## Computed density of states near the Fermi level and change in volume per atom of point defects in crystals that contain oxygen

Gathered in the table are 17 point defects in crystals that contain oxygen, together with their density of states near the Fermi level and change in volume per atom as calculated with Quantum ESPRESSO using PBEsol.

| crystal | crystal structure | defect | DOS within 0.4 eV of the Fermi level (states/eV per atom) | change in volume (%) |
|---|---|---|---|---|
| Sr2CuO3 | Immm | 10% Y | 0.17 | -1.380 |
| BaTi2As2O | P4/mmm | N-doped, cell of 24 atoms | 0.59 | -0.397 |
| HfSiO | P4/nmm | N-doped, cell of 24 atoms | 0.15 | -0.132 |
| Zr4Pd2O | Fd-3m | N-doped, cell of 28 atoms | 0.94 | 0.018 |
| Sr2TiNbO6 | P4/mmm | 8.33% N | 0.15 | 0.150 |
| RhIrO4 | Pmn2_1 | 12.5% N | 0.43 | 0.312 |
| NiO | rock salt | 12.5% Al | 1.02 | 0.781 |
| ScTaCO | P-6m2 | B-doped, cell of 32 atoms | 0.23 | 0.837 |
| CdO | rock salt | 12.5% In | 0.06 | 0.978 |
| ReWO6 | P4/mmm | Nb-doped, cell of 32 atoms | 0.15 | 1.516 |
| BaRuO3 | P6_3/mmc | Sb-doped, cell of 40 atoms | 0.55 | 2.035 |
| Ti4O5 | I4/m | Cd-doped, cell of 36 atoms | 0.41 | 2.401 |
| TiCdAg2O4 | P-3m1 | Zr-doped, cell of 32 atoms | 0.70 | 2.797 |
| ReO3 | ReO3 type | 25% Ta | 0.19 | 2.926 |
| CuSnO2 | P4/nmm | 25% Li | 0.29 | 2.997 |
| RuWO5 | Amm2 | 20% F | 0.33 | 3.396 |
| Zn2CdCuO4 | P3m1 | 25% F | 0.24 | 3.853 |

CdO with 12.5% In has the lowest density of states near the Fermi level in the table, 0.06 states/eV per atom, whereas that of NiO with 12.5% Al, 1.02 states/eV per atom, is the highest. No consistent connection between the change in volume per atom and the density of states near the Fermi level emerges from these data.